Here are 9 sheets that contain tellurium with their electron affinity, ionisation energy and minimum direct gap. These values come from PBEsol+D3 calculations run in SIESTA. Before these calculations, the structures had been relaxed with a different method, PBE+D3(BJ).

| crystal | form | electron affinity (eV) | ionisation energy (eV) | minimum direct gap (eV) |
|---|---|---|---|---|
| BiSbTe3 | 2 layers | 4.36 | 4.834 | 0.51 |
| BiSb3Te6 | 2 layers | 4.33 | 4.775 | 0.48 |
| Bi2Sb2Te3Se3 | 2 layers | 4.68 | 5.057 | 0.41 |
| GaTe | 3 layers | 4.00 | 4.658 | 0.94 |
| As2Te3 | 4 layers | 4.29 | 4.735 | 0.50 |
| BiSb3Te4Se2 | single layer | 4.35 | 5.088 | 1.04 |
| BiSb5Te6Se3 | single layer | 4.28 | 5.001 | 1.00 |
| In2Te5 | single layer | 3.84 | 4.910 | 1.32 |
| BiSbTeSe2 | 3 layers | 4.90 | 5.336 | 0.44 |

Of all the entries, Bi2Sb2Te3Se3 has the smallest minimum direct gap (0.41 eV), while In2Te5 has the largest (1.32 eV). On the whole, electron affinity and minimum direct gap move in opposite directions here. Where the electron affinity is larger, the minimum direct gap is usually smaller.

For BiSbTe3 and BiSb3Te6, the electron affinity is 4.36 eV and 4.33 eV, and the minimum direct gap is 0.51 eV and 0.48 eV. Here the crystal with the larger electron affinity has the larger minimum direct gap, against the tendency. We see the same kind of exception with BiSb3Te4Se2 and GaTe. Although the electron affinity of BiSb3Te4Se2 is larger (4.35 eV against 4.00 eV), its minimum direct gap is larger: 1.04 eV for BiSb3Te4Se2 versus 0.94 eV for GaTe. Compare As2Te3 and BiSb5Te6Se3. Their electron affinity is almost equal, 4.29 eV and 4.28 eV, while the minimum direct gap is 0.50 eV for As2Te3 and 1.00 eV for BiSb5Te6Se3.